Below are density, band gap and mean nearest-neighbour distance for 9 crystals that contain scandium. The values were computed with PBEsol, using Quantum ESPRESSO 7.5.

\begin{tabular}{lrrr}
\hline
crystal & density (g/cm³) & band gap (eV) & mean nearest-neighbour distance (Å) \\
\hline
Sc3Al3GaBN8 (Pm) & 3.7 & 2.4 & 1.8449 \\
ScTaO4 (Cmc2\_1) & 6.4 & 3.4 & 1.9552 \\
ScTiO3 (R3c) & 4.3 & 0.0 & 1.9986 \\
Y3ScO6 (P-3m1) & 4.7 & 3.3 & 2.1869 \\
YScInN3 (Cmmm) & 6.3 & 0.5 & 2.2871 \\
MgSc4CdS8 (F-43m) & 3.2 & 1.1 & 2.4955 \\
ScPdSi (Pnma) & 6.2 & 0.0 & 2.5682 \\
ScCd (CsCl type) & 6.2 & 0.0 & 3.0191 \\
LiSc3 (Cu3Au type) & 2.6 & 0.0 & 3.1634 \\
\hline
\end{tabular}

The mean nearest-neighbour distance of LiSc3, 3.1634 Å, is the largest in the table. That of Sc3Al3GaBN8, 1.8449 Å, is the smallest. As a tendency, band gap is smaller in crystals whose mean nearest-neighbour distance is larger. One exception: MgSc4CdS8, with mean nearest-neighbour distance 2.4955 Å, has a band gap of 1.1 eV, while ScTiO3, with mean nearest-neighbour distance 1.9986 Å, has 0.0 eV. So MgSc4CdS8 has the larger mean nearest-neighbour distance but its band gap is larger.

Measured band gaps are usually larger than those from PBEsol.